Computed substitution energy, distance to the site's neighbours and maximum atomic spin moment for a set of bismuth-doped crystals

This memo collects calculated substitution energy, distance to the site's neighbours and maximum atomic spin moment for 8 bismuth-doped crystals. The calculations were run with PBEsol in the unnamed plane-wave code.

| crystal | crystal structure | defect | substitution energy (eV) | mean distance to neighbours (Å) | max. spin moment of an atom (μB) |
|---|---|---|---|---|---|
| Mg2SiO4 | P-3m1 | Bi-doped, cell of 42 atoms | 7.7 | 2.103 | 0.26 |
| SiO2 | C2/c | Bi-doped, cell of 24 atoms | 7.3 | 2.108 | 0.20 |
| HfTi2VO8 | Cmm2 | Bi-doped, cell of 24 atoms | 5.6 | 2.286 | 0.42 |
| VO2 | P4_2/mnm | Bi-doped, cell of 24 atoms | 4.8 | 2.227 | 0.81 |
| MgGeN2 | Pna2_1 | Bi-doped, cell of 32 atoms | 4.1 | 2.198 | 0.19 |
| ZrTiP2Cl2 | – | Bi-doped, sheet, cell of 36 atoms | 2.9 | 2.934 | 0.07 |
| MnSnO3 | R3c | Bi-doped, cell of 40 atoms | 1.3 | 2.323 | 3.92 |
| Ga2TeSe2 | I4_1md | Bi-doped, cell of 30 atoms | 1.2 | 2.712 | 0.32 |

In most cases, a higher substitution energy goes together with a smaller distance to the site's neighbours. Comparing Bi-doped HfTi2VO8 with Bi-doped MgGeN2 shows an exception. The substitution energy of Bi-doped HfTi2VO8 is higher (5.6 eV against 4.1 eV), while its distance to the site's neighbours is larger (2.286 Å against 2.198 Å). All defects considered here are neutral. Their energies refer to atoms exchanged with the pure elements.